# Indium vacancies: maximum shift of a host atom, defect formation energy and outward shift of the neighbours

The following table gives maximum shift of a host atom, defect formation energy and outward shift of the neighbours for 7 indium vacancies. Each value is a calculated one. The method is PBE, and the program is Quantum ESPRESSO.

| crystal | crystal structure | defect | max. shift of a host atom (Å) | defect formation energy (eV) | mean outward shift of neighbours (Å) |
|---|---|---|---|---|---|
| YScInN3 | Pmmm | In vacancy (site 2 of 2), cell of 23 atoms | 0.116 | 5.0 | 0.093 |
| GaIn5N6 | P3m1 | In vacancy (site 2 of 5), cell of 35 atoms | 0.271 | 6.0 | 0.236 |
| AlInP2 | R3m | In vacancy, cell of 27 atoms | 0.387 | 3.9 | −0.243 |
| Al3InN4 | P3m1 | In vacancy, cell of 31 atoms | 0.214 | 5.0 | 0.087 |
| AlIn5P6 | P-4m2 | In vacancy (site 3 of 3), cell of 23 atoms | 0.111 | 4.2 | −0.108 |
| GaIn3As4 | P-43m | In vacancy, cell of 31 atoms | 0.338 | 3.2 | −0.318 |
| GaInN2 | P-4m2 | In vacancy, cell of 31 atoms | 0.153 | 5.4 | 0.137 |

The defect formation energy and the outward shift of the neighbours tend to rise together. A higher defect formation energy usually goes with a larger outward shift of the neighbours. Crystals that contain nitrogen number 4. On average their defect formation energy is 5.3 eV, against 3.8 eV for the others. All defects are neutral, and their energies refer to exchange of atoms with the pure elements.